Here you find 7 crystals that contain zinc with their minimum optical phonon frequency, longitudinal speed of sound, formation energy and mean nearest-neighbour distance, each calculated with MACE-MPA-0 in MACE.

| crystal | structure | min. optical phonon at Γ (cm⁻¹) | longitudinal speed of sound (km/s) | formation energy (eV/atom) | mean nearest-neighbour distance (Å) |
|---|---|---|---|---|---|
| ZnIrAs2 | R3m | 39 | 2.92 | 0.027 | 2.40 |
| Ba2ZnBiAs | Ima2 | 38 | 2.94 | -0.814 | 2.98 |
| CaZn10Cd | P6/mmm | -35 | 3.50 | -0.065 | 2.70 |
| Zn4Te2SeS | P2/m | -85 | 3.94 | -0.303 | 2.69 |
| Zn2SO | P4/mmm | -189 | 5.37 | -0.776 | 2.33 |
| Mg2Zn3CdO6 | Cm | 60 | 5.73 | -1.884 | 2.01 |
| MgHfZnSiO6 | R3 | 130 | 6.16 | -2.760 | 1.89 |

The formation energy and the longitudinal speed of sound mostly move in opposite directions: where the formation energy is higher, the longitudinal speed of sound is usually lower. Zn4Te2SeS and Ba2ZnBiAs go against the tendency. The formation energy of Zn4Te2SeS is higher (-0.303 eV/atom, compared with -0.814 eV/atom), and still its longitudinal speed of sound is higher: 3.94 km/s compared with 2.94 km/s. The longitudinal speed of sound is highest for MgHfZnSiO6, at 6.16 km/s, and lowest for ZnIrAs2, at 2.92 km/s. Read each negative entry in the table as an imaginary frequency. If you find one, the structure is not stable in the form we computed.